### Results for crystals of space group P3m1 (formation energy, mean nearest-neighbour distance and density)

What follows are calculated formation energy, mean nearest-neighbour distance and density for 15 crystals of space group P3m1. I did the calculations in the unnamed plane-wave code at the LDA level. Unlike the other columns, the mean atomic mass needs no calculation. The formula determines it.

```json
[
  {"crystal": "HfTiNbN3", "formation energy (eV/atom)": -1.8721, "mean nearest-neighbour distance (Å)": 2.15, "density (g/cm³)": 9.8, "mean atomic mass (u)": 60.2},
  {"crystal": "HfTiTaN3", "formation energy (eV/atom)": -1.8446, "mean nearest-neighbour distance (Å)": 2.15, "density (g/cm³)": 12.2, "mean atomic mass (u)": 74.9},
  {"crystal": "HfTiVN3", "formation energy (eV/atom)": -1.8349, "mean nearest-neighbour distance (Å)": 2.10, "density (g/cm³)": 9.3, "mean atomic mass (u)": 53.2},
  {"crystal": "GaCuO2", "formation energy (eV/atom)": -1.2545, "mean nearest-neighbour distance (Å)": 1.88, "density (g/cm³)": 6.0, "mean atomic mass (u)": 41.3},
  {"crystal": "MnCd2NiO4", "formation energy (eV/atom)": -0.9874, "mean nearest-neighbour distance (Å)": 1.98, "density (g/cm³)": 6.3, "mean atomic mass (u)": 50.3},
  {"crystal": "InAgO2", "formation energy (eV/atom)": -0.8642, "mean nearest-neighbour distance (Å)": 2.08, "density (g/cm³)": 6.9, "mean atomic mass (u)": 63.7},
  {"crystal": "WMoSe2S2", "formation energy (eV/atom)": -0.8632, "mean nearest-neighbour distance (Å)": 2.43, "density (g/cm³)": 7.6, "mean atomic mass (u)": 83.6},
  {"crystal": "Al4Co3Ni4", "formation energy (eV/atom)": -0.3790, "mean nearest-neighbour distance (Å)": 2.34, "density (g/cm³)": 6.9, "mean atomic mass (u)": 47.2},
  {"crystal": "Sn2Se3S", "formation energy (eV/atom)": -0.3709, "mean nearest-neighbour distance (Å)": 2.66, "density (g/cm³)": 5.9, "mean atomic mass (u)": 84.4},
  {"crystal": "Hg6TeSe3S2", "formation energy (eV/atom)": -0.1836, "mean nearest-neighbour distance (Å)": 2.58, "density (g/cm³)": 8.2, "mean atomic mass (u)": 136.0},
  {"crystal": "Ir7Si2Ge2", "formation energy (eV/atom)": -0.1261, "mean nearest-neighbour distance (Å)": 2.43, "density (g/cm³)": 15.9, "mean atomic mass (u)": 140.6},
  {"crystal": "CoPt2W2Si4", "formation energy (eV/atom)": -0.0672, "mean nearest-neighbour distance (Å)": 2.39, "density (g/cm³)": 11.2, "mean atomic mass (u)": 103.2},
  {"crystal": "Si4GeC3", "formation energy (eV/atom)": 0.0427, "mean nearest-neighbour distance (Å)": 1.93, "density (g/cm³)": 3.6, "mean atomic mass (u)": 27.6},
  {"crystal": "MoC", "formation energy (eV/atom)": 0.2011, "mean nearest-neighbour distance (Å)": 2.03, "density (g/cm³)": 7.8, "mean atomic mass (u)": 54.0},
  {"crystal": "Mo2GeC", "formation energy (eV/atom)": 0.4165, "mean nearest-neighbour distance (Å)": 2.26, "density (g/cm³)": 8.0, "mean atomic mass (u)": 69.1}
]
```

Where the mean nearest-neighbour distance is larger, the mean atomic mass is mostly higher as well. An exception I noticed is Al4Co3Ni4: its mean nearest-neighbour distance of 2.34 Å is above the 2.08 Å of InAgO2, but its mean atomic mass, 47.2 u, is lower than the 63.7 u I get for InAgO2.

I see this again for Sn2Se3S against Ir7Si2Ge2. The values of 2.66 Å and 2.43 Å make Sn2Se3S the one with the larger mean nearest-neighbour distance, whereas its mean atomic mass, at 84.4 u, is lower than the value for Ir7Si2Ge2, 140.6 u. Sn2Se3S comes out on top in mean nearest-neighbour distance at 2.66 Å, while GaCuO2 sits at the bottom with 1.88 Å. Whether all these crystals can be made is not something these calculations reveal, and some of them exist only on paper.